# The mean nearest-neighbour distance, electron affinity, minimum direct gap and ionisation energy of films with (110) faces

The following table summarises calculated mean nearest-neighbour distance, electron affinity, minimum direct gap and ionisation energy for 7 films with (110) faces, obtained with LDA in SIESTA.

```
crystal         crystal structure                     film  mean nearest-neighbour distance (Å)  electron affinity (eV)  minimum direct gap (eV)  ionisation energy (eV)
Hf2Sn3O10(110)                  –   7 Å, Hf at the surface                               1.9787                     4.6                    1.624                    6.19
MgGeAs2(110)                I-42d                    8.4 Å                               2.4477                     4.4                    0.860                    5.25
Zr2Sn3O10(110)                  –   7 Å, Zr at the surface                               1.9950                     4.1                    1.827                    5.95
GaCuSe2(110)                I-42d                    7.9 Å                               2.3639                     4.1                    1.257                    5.34
MgO(110)                rock salt                    9.0 Å                               2.0259                     2.5                    2.116                    4.61
SrSe(110)               rock salt                   11.0 Å                               3.0050                     2.1                    1.652                    3.78
CsI(110)                        –  10 Å, Cs at the surface                               3.7461                     1.4                    3.401                    4.81
```

Among all entries, the largest electron affinity is found for Hf2Sn3O10(110) and the smallest electron affinity for CsI(110), with values of 4.6 eV and 1.4 eV respectively. Sorting the crystals by electron affinity reveals a general tendency for the ionisation energy to be higher where the electron affinity is larger. A counterexample is provided by MgGeAs2(110), whose electron affinity of 4.4 eV is larger than the 4.1 eV of Zr2Sn3O10(110), while its ionisation energy of 5.25 eV is lower than that of Zr2Sn3O10(110), which is 5.95 eV.